This page gathers band gap, minimum optical phonon frequency, bulk modulus and mean nearest-neighbour distance for 21 crystals of space group P-3m1 that contain selenium. None of these numbers are measured. They come from PBEsol calculations run in VASP 6.6.1.

```
crystal    band gap (eV)  min. optical phonon at Γ (cm⁻¹)  bulk modulus (GPa)  mean nearest-neighbour distance (Å)
La2SeO2             2.34                              105                 101                               2.5310
KAu3Se2             0.84                               39                  18                               2.6429
SrCa2Se3            1.90                               86                  50                               2.9750
SrAg2Se2            0.41                               50                  57                               2.7768
PdPtSe2             0.00                               56                 137                               2.6169
Gd2SeO2             1.30                              104                 115                               2.4309
SnPb2SeS2           0.00                               42                  58                               2.9359
GePb2Se3            0.00                               16                  57                               2.9302
CdPb2Se3            0.34                               51                  59                               2.9395
Mg3Te2Se            0.46                               65                  54                               2.8590
FeNiSe2             0.00                               75                 148                               2.4193
Y2SeO2              2.03                              139                 119                               2.3994
MgPb2Se3            0.29                               51                  57                               2.9071
RbAu3Se2            1.07                               36                  16                               2.6476
Pb3TeSe2            0.34                               45                  50                               3.0830
MgZn2Se3            0.00                              -46                  76                               2.6529
Y2Se3               1.01                               76                  61                               2.8224
Ca2MgSe3            2.04                               92                  56                               2.8426
Sn3Se2S             0.00                               40                  58                               2.9276
Pb6SeS5             0.18                               30                  59                               2.9598
Ce2ZrSe6            0.00                               30                  72                               2.8135
```

If you compare pairs of crystals, the one with the higher minimum optical phonon frequency mostly also has the larger band gap. The tendency does not hold for FeNiSe2 and RbAu3Se2. The minimum optical phonon frequency of FeNiSe2 is 75 cm⁻¹ and that of RbAu3Se2 is 36 cm⁻¹, but the band gap of FeNiSe2 (0.00 eV) is smaller than that of RbAu3Se2 (1.07 eV). Likewise, PdPtSe2 and KAu3Se2 do not follow the pattern. Although the minimum optical phonon frequency of PdPtSe2 (56 cm⁻¹) is higher than that of KAu3Se2 (39 cm⁻¹), the band gap of PdPtSe2 (0.00 eV) is smaller than that of KAu3Se2 (0.84 eV). Compare FeNiSe2 and Y2Se3. Their minimum optical phonon frequency is close (75 cm⁻¹ versus 76 cm⁻¹), while their band gap is not (0.00 eV versus 1.01 eV). A word on reading the table: frequencies listed as negative are really imaginary. Their presence tells us that this form of the structure is not stable.